Data set of minimum direct gap, ionisation energy and electron affinity for films that contain indium

The table below contains 8 films that contain indium. For each of them it gives the minimum direct gap, ionisation energy and electron affinity, which were calculated with rev-vdW-DF2 using VASP 6.6.1. Structural relaxation was done beforehand with PBEsol, and the values here were calculated on those structures.

| crystal | crystal structure | film | minimum direct gap (eV) | ionisation energy (eV) | electron affinity (eV) |
|---|---|---|---|---|---|
| AlInO3(11-20) | R3c | 10.3 Å | 1.847 | 6.857 | 5.0 |
| In2TeS(100) | Pmn2_1 | 4.2 Å | 1.160 | 5.464 | 4.5 |
| ScInSe3(11-20) | P6_3/mmc | 8.6 Å | 0.992 | 5.396 | 4.4 |
| InTlTe2(101) | I4/mcm | 8.1 Å | 1.048 | 4.954 | 4.1 |
| AlInSbP(11-20) | R3m | 10.5 Å | 0.744 | 4.864 | 4.5 |
| ScAlInN3(11-20) | P3m1 | 9.4 Å | 0.396 | 4.447 | 4.1 |
| ScInN2(010) | Pmmn | 6.9 Å | 1.751 | 4.392 | 3.1 |
| Sc2InN3(10-10) | P-3m1 | 14.0 Å | 0.296 | 3.971 | 3.8 |

The largest electron affinity in the table belongs to AlInO3(11-20), at 5.0 eV. The smallest belongs to ScInN2(010), at 3.1 eV. Looking at the electron affinity and the ionisation energy side by side, the two tend to rise together. AlInSbP(11-20) and ScInSe3(11-20) go against this tendency. The electron affinity of AlInSbP(11-20) (4.5 eV) is larger than that of ScInSe3(11-20) (4.4 eV), yet its ionisation energy (4.864 eV) is lower than the ionisation energy of ScInSe3(11-20) (5.396 eV). For the 3 crystals in the table that contain nitrogen, the electron affinity averages 3.7 eV, while the remaining crystals average 4.5 eV.